Band gap and volume per atom across a set of crystals of space group Cm

We have now calculated the band gap and volume per atom for 14 crystals of space group Cm, using PBE in VASP 6.6.1, and the results are collected in the table. The mean atomic mass in the table follows from the formula alone, so no calculation was needed for it.

```json
[
  {"crystal": "B4PN3", "band gap (eV)": 0.774, "volume per atom (Å³)": 7.3, "mean atomic mass (u)": 15},
  {"crystal": "Si5C7", "band gap (eV)": 0.000, "volume per atom (Å³)": 9.8, "mean atomic mass (u)": 19},
  {"crystal": "Li3PSeS3", "band gap (eV)": 2.475, "volume per atom (Å³)": 20.7, "mean atomic mass (u)": 28},
  {"crystal": "Al5AsP2N2", "band gap (eV)": 0.000, "volume per atom (Å³)": 16.4, "mean atomic mass (u)": 30},
  {"crystal": "ZnCdCu4O6", "band gap (eV)": 0.000, "volume per atom (Å³)": 12.8, "mean atomic mass (u)": 44},
  {"crystal": "Ti8Si5Ge3", "band gap (eV)": 0.000, "volume per atom (Å³)": 15.5, "mean atomic mass (u)": 46},
  {"crystal": "MgCdSn2O6", "band gap (eV)": 1.226, "volume per atom (Å³)": 13.7, "mean atomic mass (u)": 47},
  {"crystal": "Nb2WCN2", "band gap (eV)": 0.000, "volume per atom (Å³)": 10.8, "mean atomic mass (u)": 68},
  {"crystal": "ZrHf5C3N3", "band gap (eV)": 0.000, "volume per atom (Å³)": 12.2, "mean atomic mass (u)": 88},
  {"crystal": "Si4Ge3Pb3", "band gap (eV)": 0.000, "volume per atom (Å³)": 27.6, "mean atomic mass (u)": 95},
  {"crystal": "TaNbSe5", "band gap (eV)": 0.499, "volume per atom (Å³)": 32.2, "mean atomic mass (u)": 96},
  {"crystal": "Sc2GeSnTe5", "band gap (eV)": 0.463, "volume per atom (Å³)": 30.9, "mean atomic mass (u)": 102},
  {"crystal": "SrHfSb6", "band gap (eV)": 0.000, "volume per atom (Å³)": 29.1, "mean atomic mass (u)": 125},
  {"crystal": "Cd3HgTe3Se", "band gap (eV)": 0.000, "volume per atom (Å³)": 34.8, "mean atomic mass (u)": 125}
]
```

On the whole, the mean atomic mass follows the volume per atom upward, although some crystals may not fit the trend. A case that breaks the pattern is Li3PSeS3 next to Nb2WCN2. Its volume per atom is larger, 20.7 Å³ compared with 10.8 Å³, and still its mean atomic mass is lower, 28 u compared with 68 u. Likewise, Al5AsP2N2 has a larger volume per atom than ZrHf5C3N3 (16.4 Å³ and 12.2 Å³), while its mean atomic mass is lower, with 30 u for Al5AsP2N2 and 88 u for ZrHf5C3N3. The mean volume per atom is 29.2 Å³ among the 3 crystals that contain selenium and 16.9 Å³ among those that don't.